## Table of mean nearest-neighbour distance and electron affinity for sheets that contain selenium

This entry holds the mean nearest-neighbour distance and electron affinity of 12 sheets that contain selenium, as calculated with LDA in CP2K 2026.2.

| crystal | form | mean nearest-neighbour distance (Å) | electron affinity (eV) |
|---|---|---|---|
| Ga3SeS2 | single layer | 2.334 | 3.711 |
| GaSe | 4 layers | 2.428 | 4.083 |
| MoSeS | 2 layers | 2.429 | 4.163 |
| GeSnSe2 | single layer | 2.586 | 4.075 |
| Ge8Te5Se3 | single layer | 2.605 | 3.550 |
| GaInTeSe | 2 layers | 2.610 | 4.038 |
| InSe | parallel, Se over Se | 2.625 | 4.639 |
| ZrSe2 | 3 layers | 2.657 | 5.469 |
| GaSbTe2Se | single layer | 2.783 | 5.214 |
| In2Sb2Te3Se3 | single layer | 2.784 | 4.997 |
| Bi3SbTeSe5 | single layer | 2.851 | 5.066 |
| Bi4Se5S | single layer | 2.856 | 5.141 |

Broadly, a larger electron affinity comes with a larger mean nearest-neighbour distance in this table, although the pattern is not strict. For GaSe and Ge8Te5Se3 the order is different: GaSe has the larger electron affinity (4.083 eV versus 3.550 eV), while its mean nearest-neighbour distance (2.428 Å) is smaller than that of Ge8Te5Se3 (2.605 Å). Comparing MoSeS with GaInTeSe gives one more exception. The mean nearest-neighbour distance of MoSeS is smaller than that of GaInTeSe (2.429 Å and 2.610 Å), even though MoSeS has the larger electron affinity (4.163 eV and 4.038 eV). The largest mean nearest-neighbour distance in the table belongs to Bi4Se5S (2.856 Å), the smallest to Ga3SeS2 (2.334 Å).